### A survey of films that contain hafnium by calculated mean nearest-neighbour distance and surface energy

The table below collects the calculated mean nearest-neighbour distance and surface energy of 17 films that contain hafnium, obtained with SevenNet-0 in SevenNet.

| crystal | crystal structure | film | mean nearest-neighbour distance (Å) | surface energy (J/m²) |
|---|---|---|---|---|
| Hf2Ge(101) | I4/mcm | 10.2 Å | 2.7632 | 1.829 |
| BaSrHf2O6(100) | I-42m | 8.7 Å | 2.1387 | 1.178 |
| HfWC(11-20) | P3m1 | 4.6 Å | 2.1018 | 2.693 |
| HfSiO4(010) | Cmmm | 16.3 Å | 1.8556 | 1.177 |
| Hf2TiC3(110) | I4/mmm | 9.1 Å | 2.2056 | 1.747 |
| HfNbC2(110) | P4/mmm | 9.1 Å | 2.1947 | 1.673 |
| HfTaC2(11-20) | R-3m | 9.5 Å | 2.1773 | 2.902 |
| HfNi2Si2(100) | I4/mmm | 7.5 Å | 2.3719 | 1.714 |
| HfNi3(0001) | P6_3/mmc | 8.6 Å | 2.5139 | 1.731 |
| CaHfO2F2(11-20) | R3m | 7.4 Å | 2.0894 | 0.643 |
| HfTi2N2O(110) | I4mm | 8.7 Å | 2.0570 | 1.172 |
| ZrHf2TiO8(010) | Cmm2 | 10.2 Å | 1.9943 | 0.922 |
| HfMoSi(001) | Pnma | 8.2 Å | 2.6038 | 2.275 |
| HfTiN(100) | Cmmm | 3.5 Å | 2.1290 | 1.709 |
| HfO2(001) | I4_1/amd | 13.2 Å | 2.0708 | 1.256 |
| ZrHf2C3(10-10) | P-3m1 | 8.5 Å | 2.2282 | 3.630 |
| Hf2TiN3(110) | I4/mmm | 6.7 Å | 2.1457 | 1.411 |

Crystals with a higher surface energy mostly have a larger mean nearest-neighbour distance as well. For HfWC(11-20), the surface energy of 2.693 J/m² exceeds the 1.673 J/m² of HfNbC2(110), yet its mean nearest-neighbour distance is smaller, 2.1018 Å against 2.1947 Å, contrary to the trend. Another counterexample involves HfTaC2(11-20) and HfNi3(0001). The surface energy of HfTaC2(11-20) is higher, at 2.902 J/m² against 1.731 J/m² for HfNi3(0001), whereas its mean nearest-neighbour distance, 2.1773 Å, is smaller than that of HfNi3(0001), 2.5139 Å. Of the crystals listed, Hf2Ge(101) has the largest mean nearest-neighbour distance, 2.7632 Å, and HfSiO4(010) the smallest, 1.8556 Å.